**Calculated mean nearest-neighbour distance, Drude plasma energy, Young's modulus and Debye temperature of crystals that contain tantalum**

The table that follows reports the mean nearest-neighbour distance, Drude plasma energy, Young's modulus and Debye temperature of 14 crystals that contain tantalum, each calculated with PBEsol in the unnamed plane-wave code.

| crystal | structure | mean nearest-neighbour distance (Å) | Drude plasma energy (eV) | Young's modulus (GPa) | elastic Debye temperature (K) |
|---|---|---|---|---|---|
| TaW2CN2 | P-6m2 | 2.1871 | 4.8 | 623.11 | 605.4 |
| Ta2NbCN2 | Pm | 2.0823 | 3.6 | 432.94 | 556.4 |
| TaNbC2 | P-3m1 | 2.2578 | 4.7 | 426.42 | 581.4 |
| TaVMoP3 | P3m1 | 2.4175 | 3.4 | 334.90 | 553.6 |
| TaMo2 | I4/mmm | 2.7290 | 7.2 | 304.09 | 397.0 |
| TaSiP | P4/nmm | 2.5355 | 2.7 | 280.71 | 475.7 |
| TaAlRhRu | P4mm | 2.6075 | 5.0 | 251.49 | 387.8 |
| Ta2Ni | I4/mcm | 2.5428 | 3.9 | 240.79 | 327.8 |
| TaNbMo2 | Cmmm | 2.7406 | 7.7 | 217.63 | 344.5 |
| TaWGe | I4mm | 2.7422 | 6.0 | 216.93 | 306.7 |
| TaNb2Ru3 | P4/mmm | 2.6976 | 5.4 | 185.64 | 319.8 |
| TaAlPt2 | P4/mmm | 2.6830 | 5.8 | 185.23 | 275.4 |
| ZrTaSi2 | P4/mmm | 2.5968 | 4.3 | 156.28 | 354.6 |
| TaMoC2 | R3m | 2.0243 | 4.7 | 138.47 | 325.3 |

As a rule, though not without exceptions, a higher Drude plasma energy goes along with a larger mean nearest-neighbour distance in this set. Compare TaMoC2 with TaSiP. The Drude plasma energy is higher for TaMoC2 (4.7 eV against 2.7 eV), but the mean nearest-neighbour distance of TaMoC2 is smaller (2.0243 Å against 2.5355 Å). The values of the Drude plasma energy span from 2.7 eV, found for TaSiP, to 7.7 eV, found for TaNbMo2.

It should be kept in mind that the calculations say nothing about whether each of these crystals can actually be made, and some are known only on paper.